Here we look at 9 crystals that contain germanium. Their net spin moments per atom were calculated with LDA, using CP2K 2026.2, and are given in the table. The structures we used were relaxed beforehand with a different method, r2SCAN. Unlike the other columns, the mean atomic mass is taken from the formula and not from the calculations.

| crystal | mean atomic mass (u) | net moment per atom (μB) |
|---|---|---|
| MgMn6GeSn5 (P6mm) | 78.5 | 1.389 |
| CuGeO3 (R-3) | 36.8 | 0.200 |
| In2CuGeO6 (P-6m2) | 46.2 | 0.000 |
| ZnCuGe2O6 (R3) | 37.0 | 0.100 |
| MnGeO3 (R-3) | 35.1 | 0.000 |
| CrGeO3 (R-3) | 34.5 | 0.000 |
| ZrFe6Ge4 (R-3m) | 65.2 | 1.323 |
| V3Ge (P6_3/mmc) | 56.4 | 0.047 |
| Co6Ni2Si3Ge (Pm) | 52.3 | 0.222 |

Crystals with a higher mean atomic mass mostly also have a larger net spin moment per atom. In2CuGeO6 and CuGeO3 depart from this pattern. The mean atomic mass is higher for In2CuGeO6 (46.2 u) than for CuGeO3 (36.8 u), yet the net spin moment per atom of In2CuGeO6, at 0.000 μB, is smaller than the 0.200 μB found for CuGeO3. The 5 crystals that contain oxygen have a mean net spin moment per atom of 0.060 μB, compared with 0.745 μB for the others.

One limitation is that calculations like this say nothing about whether each crystal can be made. Some are so far only on paper.